Listed below are 8 crystals of space group P-4m2 that contain sulfur together with their longitudinal speed of sound and lattice parameter a, as calculated with PBEsol in the unnamed plane-wave code.

```
crystal,longitudinal speed of sound (km/s),a (Å)
ZnCuS2,5.1,3.667
Ga3CuP2S2,5.8,3.793
Al3CuP2S2,7.0,3.799
Zn6SeS5,5.2,3.822
Zn2SeS,4.8,3.886
CuInS2,4.8,3.904
Cd6SeS5,4.1,4.151
Hg2TeS,2.9,4.387
```

Crystals with a higher longitudinal speed of sound mostly show a smaller lattice parameter a, even if a few do not follow this pattern. The tendency breaks down for Al3CuP2S2 and ZnCuS2: Al3CuP2S2 has the higher longitudinal speed of sound of the two (7.0 km/s against 5.1 km/s), yet its lattice parameter a (3.799 Å) is larger than that of ZnCuS2 (3.667 Å). In this set, no crystal exceeds Hg2TeS in lattice parameter a (4.387 Å), and none falls below ZnCuS2 (3.667 Å). Averaged over the 4 crystals that contain copper, the lattice parameter a is 3.791 Å, compared with 4.061 Å for the remaining ones.